We look at 14 films with (0001) faces. Their ionisation energy and minimum direct gap were calculated with HSE06@PBE. The code was GPAW 26.7.0. These calculations start from structures relaxed with PBE.

| crystal | crystal structure | film | ionisation energy (eV) | minimum direct gap (eV) |
|---|---|---|---|---|
| K3P(0001) | P6_3/mmc | 5.1 Å | 2.5 | 0.86 |
| SrCd2P2(0001) | – | 15 Å, Cd at the surface | 4.6 | 1.38 |
| Rh2O3(0001) | R-3c | 9.3 Å | 6.0 | 1.73 |
| Si(0001) | P6_3/mmc | 15.9 Å, H-capped | 4.8 | 1.85 |
| Ge15As2N18(0001) | – | 8 Å, As at the surface | 6.4 | 2.05 |
| Si15Sb2N18(0001) | – | 7 Å, Sb at the surface | 5.7 | 2.36 |
| YGa3O6(0001) | – | 9 Å, Y at the surface | 3.9 | 3.12 |
| SnO2(0001) | P3_221 | 10.6 Å | 8.9 | 3.28 |
| Ga2O3(0001) | – | 9 Å, Ga at the surface | 8.2 | 4.37 |
| MgO(0001) | – | 11 Å, Mg at the surface | 6.9 | 4.93 |
| Al2O3(0001) | R-3c | 4.4 Å | 6.9 | 5.04 |
| MgGeO3(0001) | R-3 | 9.3 Å | 7.2 | 5.40 |
| MgSiO3(0001) | R-3 | 18.3 Å | 6.5 | 5.77 |
| Y2O3(0001) | P-3m1 | 17.7 Å | 7.5 | 5.78 |

The minimum direct gap ranges from 0.86 eV for K3P(0001) to 5.78 eV for Y2O3(0001). Crystals with a higher ionisation energy mostly have a larger minimum direct gap as well. The tendency does not hold for SnO2(0001) and MgSiO3(0001). The ionisation energy is 8.9 eV for SnO2(0001) and 6.5 eV for MgSiO3(0001). The minimum direct gap is 3.28 eV for SnO2(0001) and 5.77 eV for MgSiO3(0001), so smaller for SnO2(0001).